Table of volume per atom and density for crystals of space group Pnma

We calculated the volume per atom and density of 7 crystals of space group Pnma with PET-OMat-S as implemented in UPET 0.3.1, and the values are collected in the table. The mean atomic mass column was determined from the composition alone and did not depend on the calculations.

\begin{tabular}{lrrr}
\hline
crystal & volume per atom (Å³) & density (g/cm³) & mean atomic mass (u) \\
\hline
LiMgPO4 & 10.3 & 2.9 & 18 \\
LaTiO3 & 12.6 & 6.2 & 47 \\
CaF2 & 13.0 & 3.3 & 26 \\
Mg3AsN & 15.3 & 3.5 & 32 \\
Ca3AsN & 21.7 & 3.2 & 42 \\
CdSbS2Cl & 24.7 & 4.5 & 67 \\
Sr3AsN & 26.9 & 4.3 & 70 \\
\hline
\end{tabular}

With 26.9 Å³, Sr3AsN showed the largest volume per atom of all entries. At the other end, the volume per atom of LiMgPO4 was 10.3 Å³. Crystals with a higher mean atomic mass generally had a larger volume per atom, although the trend was not strict. For LaTiO3 and Mg3AsN, the relation was reversed: LaTiO3 had the higher mean atomic mass (47 u, compared with 32 u), yet its volume per atom (12.6 Å³) was smaller than that of Mg3AsN (15.3 Å³). The volume per atom rose steadily down the group, as shown by the series Mg3AsN 15.3 Å³, Ca3AsN 21.7 Å³, Sr3AsN 26.9 Å³. Averaged over the 3 crystals that contain nitrogen, the volume per atom was 21.3 Å³, whereas the average over the rest was 15.2 Å³.